**Data on crystals of space group R-3m: mean nearest-neighbour distance and formation energy**

For each of 10 crystals of space group R-3m, the table gives the mean nearest-neighbour distance and formation energy as calculated with r2SCAN in VASP.

```
crystal   mean nearest-neighbour distance (Å)  formation energy (eV/atom)
YAgO2                                    2.11                      −2.535
LiRhO2                                   2.09                      −1.474
Ta2Nb3N5                                 2.19                      −1.086
NbVC2                                    2.14                      −0.603
Ta4WC5                                   2.22                      −0.526
Cs4HgP2                                  3.10                      −0.482
Al3Ni                                    2.53                      −0.238
NaHg                                     3.18                      −0.175
ZnP3                                     2.26                       0.043
GaBi                                     3.23                       0.292
```

Crystals with a larger mean nearest-neighbour distance tend to have a higher formation energy as well. The tendency does not hold for Cs4HgP2 and ZnP3. Here the crystal with the larger mean nearest-neighbour distance, Cs4HgP2 (3.10 Å against 2.26 Å), has the lower formation energy (−0.482 eV/atom against 0.043 eV/atom).